### Calculated defect formation energy, maximum shift of a host atom and density of states near the Fermi level for point defects in crystals that contain yttrium

This table covers 18 point defects in crystals that contain yttrium. For each crystal it gives defect formation energy, maximum shift of a host atom and density of states near the Fermi level. The values come from PBEsol calculations run in the unnamed code.

```
crystal     crystal structure                                                     defect  defect formation energy (eV)  max. shift of a host atom (Å)  DOS within 0.4 eV of the Fermi level (states/eV per atom)
Y2AlGaNi8                Cmmm                         Al-on-Y antisite, cell of 36 atoms                          1.74                           0.24                                                       0.69
YSn3               Cu3Au type                          Sn interstitial, cell of 33 atoms                          3.88                           0.53                                                       0.52
YMgAg                   P-62m                         Ag-on-Y antisite, cell of 27 atoms                          1.20                           0.27                                                       0.79
YBi                 rock salt                               Bi vacancy, cell of 31 atoms                          1.04                           0.02                                                       0.27
YWO4                     Cmmm                  O vacancy (3-fold site), cell of 23 atoms                          5.85                           0.36                                                       0.41
Y4Sn3                   I-43d                         Sn-on-Y antisite, cell of 28 atoms                          3.71                           0.17                                                       0.52
Y2Al4FeGe2             I4/mmm                                Y vacancy, cell of 35 atoms                          3.76                           0.10                                                       0.46
Y8SbAs3Te4               R-3m                 Te vacancy (site 1 of 2), cell of 31 atoms                          3.46                           0.13                                                       0.40
YC6                  P6_3/mmc                                Y vacancy, cell of 41 atoms                          0.29                           0.13                                                       0.21
Th3Y               Cu3Au type                         Th-on-Y antisite, cell of 32 atoms                         -0.01                           0.01                                                       1.57
Y3Au4                     R-3                                Y vacancy, cell of 27 atoms                          0.78                           1.40                                                       0.68
Y3Pd4                     R-3                         Pd-on-Y antisite, cell of 28 atoms                          3.14                           0.47                                                       0.48
YMnCo                    Imma                               Co vacancy, cell of 35 atoms                          2.35                           0.11                                                       1.11
Y3Sc2InP6                P3m1                  Y vacancy (site 3 of 3), cell of 47 atoms                          6.19                           0.09                                                       0.30
YCu                 CsCl type                         Cu-on-Y antisite, cell of 32 atoms                          1.99                           0.39                                                       0.71
YZrHf2                   Pmm2  Hf vacancy (next to 6 Hf, 2 Y and 4 Zr), cell of 31 atoms                          2.71                           0.24                                                       1.10
YGa3Pt                  I-4m2                 Ga vacancy (4-fold site), cell of 24 atoms                          0.47                           0.64                                                       0.47
Y2CS                     R-3m                           S interstitial, cell of 29 atoms                          1.43                           1.24                                                       0.16
```

The defect formation energy does not follow the density of states near the Fermi level in any clear way here. Each defect is neutral. Its energy is computed for exchange of atoms with the pure elements.